**Sheets that contain antimony compared by ionisation energy and electron affinity**

Below are ionisation energy and electron affinity of 10 sheets that contain antimony, calculated with PBEsol+D3(BJ) using GPAW. The structures were relaxed with PBE+D3(BJ) beforehand.

```
crystal	form	ionisation energy (eV)	electron affinity (eV)
BiSbTe3	3 layers	4.65	4.287
BiSb3Te6	3 layers	4.72	4.447
Bi4Sb2Te9	2 layers	4.75	4.246
BiSb3Te5Se	single layer	4.88	4.167
Bi2Sb2Te3S3	2 layers	5.12	4.662
Bi3SbTe6	single layer	5.25	4.385
Bi2Sb4Te3Se6	single layer	5.36	4.525
Sb2S3	3 layers	5.80	4.989
SbPO4	single layer	6.42	2.131
SbBr3	2 layers	6.64	4.336
```

In this set, the ionisation energy shows no clear trend with the electron affinity. The largest electron affinity belongs to Sb2S3 (4.989 eV) and the smallest to SbPO4 (2.131 eV). BiSbTe3 and SbBr3 have nearly the same electron affinity (4.287 eV, 4.336 eV) but clearly different ionisation energy: 4.65 eV vs 6.64 eV.